# Table of ionisation energy, band gap and electron affinity for films with (11-20) faces

The table below lists the ionisation energy, band gap and electron affinity of 16 films with (11-20) faces. All values were calculated with LDA in Quantum ESPRESSO. Before these calculations, the structures had been relaxed with a different method, PBEsol.

<table>
<tr><th>crystal</th><th>crystal structure</th><th>film</th><th>ionisation energy (eV)</th><th>band gap (eV)</th><th>electron affinity (eV)</th></tr>
<tr><td>Al2O3(11-20)</td><td>R-3c</td><td>7.2 Å</td><td>7.3</td><td>3.19</td><td>4.07</td></tr>
<tr><td>BN(11-20)</td><td>wurtzite</td><td>5.1 Å</td><td>6.9</td><td>3.81</td><td>3.07</td></tr>
<tr><td>ZnS(11-20)</td><td>wurtzite</td><td>9.5 Å</td><td>6.3</td><td>2.49</td><td>3.85</td></tr>
<tr><td>CdS(11-20)</td><td>–</td><td>8 Å, S at the surface</td><td>6.3</td><td>1.73</td><td>4.57</td></tr>
<tr><td>MgZnSe2(11-20)</td><td>P3m1</td><td>8.2 Å</td><td>6.2</td><td>2.27</td><td>3.97</td></tr>
<tr><td>CdSe(11-20)</td><td>wurtzite</td><td>4.3 Å</td><td>6.1</td><td>2.03</td><td>4.07</td></tr>
<tr><td>Cd2TeS(11-20)</td><td>–</td><td>8 Å, Te at the surface</td><td>5.8</td><td>1.73</td><td>4.08</td></tr>
<tr><td>ZnGeAsP(11-20)</td><td>R3m</td><td>7.8 Å</td><td>5.3</td><td>0.35</td><td>4.91</td></tr>
<tr><td>Rb3Sr3Se2C3O7F3(11-20)</td><td>–</td><td>8 Å, Se at the surface</td><td>5.2</td><td>2.57</td><td>2.66</td></tr>
<tr><td>SiC(11-20)</td><td>wurtzite</td><td>12.3 Å, H-capped</td><td>5.2</td><td>2.53</td><td>2.65</td></tr>
<tr><td>GeSiC2(11-20)</td><td>R3m</td><td>9.5 Å, H-capped</td><td>4.9</td><td>2.08</td><td>2.86</td></tr>
<tr><td>AlBAsN(11-20)</td><td>R3m</td><td>9.8 Å</td><td>4.9</td><td>0.66</td><td>4.25</td></tr>
<tr><td>InAlSb2(11-20)</td><td>R3m</td><td>11.2 Å</td><td>4.9</td><td>0.53</td><td>4.37</td></tr>
<tr><td>NaSbTeSe(11-20)</td><td>R3m</td><td>10.6 Å</td><td>4.8</td><td>0.78</td><td>4.06</td></tr>
<tr><td>SiGe2(11-20)</td><td>P3m1</td><td>7.9 Å, H-capped</td><td>4.7</td><td>1.15</td><td>3.52</td></tr>
<tr><td>TiSiC2(11-20)</td><td>P6_3mc</td><td>8.1 Å</td><td>4.6</td><td>0.60</td><td>3.99</td></tr>
</table>

Of the crystals in the table, BN(11-20) has the largest band gap, at 3.81 eV, and ZnGeAsP(11-20) has the smallest, at 0.35 eV. Across most of the table, the crystals with a larger band gap are the ones with a smaller electron affinity. One exception is Al2O3(11-20) compared with SiGe2(11-20): its band gap is larger, 3.19 eV against 1.15 eV, but its electron affinity of 4.07 eV is larger than the 3.52 eV of SiGe2(11-20). Another case that does not follow the tendency is CdS(11-20) compared with TiSiC2(11-20). With 1.73 eV, CdS(11-20) has the larger band gap of the two, against 0.60 eV for TiSiC2(11-20), but its electron affinity of 4.57 eV is larger than the 3.99 eV found for TiSiC2(11-20).